Here we look at 9 crystals of two elements. Their density and mean nearest-neighbour distance, as listed below, are results of calculations with LDA, performed in CP2K. The mean atomic mass is included for comparison. It is fixed by the formula and is not a computed result.

| crystal | density (g/cm³) | mean nearest-neighbour distance (Å) | mean atomic mass (u) |
|---|---|---|---|
| GeSe (I4/mmm) | 6.014 | 2.75 | 76 |
| AlAg (WC type) | 7.082 | 2.74 | 67 |
| ZrSe2 (P4_2/nmc) | 6.050 | 2.66 | 83 |
| HgS (wurtzite) | 7.790 | 2.52 | 116 |
| Si7Sn5 (P3m1) | 4.424 | 2.48 | 66 |
| AlCu (Pmmn) | 5.879 | 2.48 | 45 |
| Ge5C (I-4m2) | 5.784 | 2.23 | 63 |
| NiS2 (Pa-3) | 4.992 | 2.16 | 41 |
| MgO2 (R-3m) | 3.161 | 1.67 | 19 |

When we compare mean atomic mass and mean nearest-neighbour distance, we find that the two tend to rise together: a higher mean atomic mass mostly goes with a larger mean nearest-neighbour distance. The trend does not hold for HgS and GeSe. Although the mean atomic mass of HgS is higher (116 u compared with 76 u), its mean nearest-neighbour distance of 2.52 Å is smaller than the 2.75 Å of GeSe.